### The formation energy, volume per atom and density of crystals of space group P3m1 from calculation

For each of 11 crystals of space group P3m1, the table gives the formation energy, volume per atom and density as calculated with PET-OMAD-S in UPET.

\begin{tabular}{lrrr}
\hline
crystal & formation energy (eV/atom) & volume per atom (Å³) & density (g/cm³) \\
\hline
Ga2InBi3 & 0.0665 & 33.7 & 7.23 \\
SiSn2C & 0.5171 & 19.3 & 5.97 \\
Cd4Te3Se & -0.4124 & 32.7 & 5.79 \\
Zn2TeS & -0.5433 & 23.5 & 5.14 \\
MgGeAs2 & -0.1208 & 25.2 & 4.06 \\
HgSnAsN & 0.4423 & 22.1 & 7.66 \\
GeSnC4 & 1.1225 & 10.9 & 6.09 \\
HfTiNb2C2N2 & -1.1673 & 10.7 & 9.00 \\
HfW5CN5 & -0.2533 & 10.5 & 15.53 \\
Ga2InBi2Sb & 0.0129 & 32.6 & 6.73 \\
MgCd2Te3 & -0.5275 & 33.9 & 5.15 \\
\hline
\end{tabular}

In this set, GeSnC4 has the highest formation energy and HfTiNb2C2N2 the lowest formation energy, with values of 1.1225 eV/atom and -1.1673 eV/atom. I see no clear connection between the formation energy and the density of these crystals.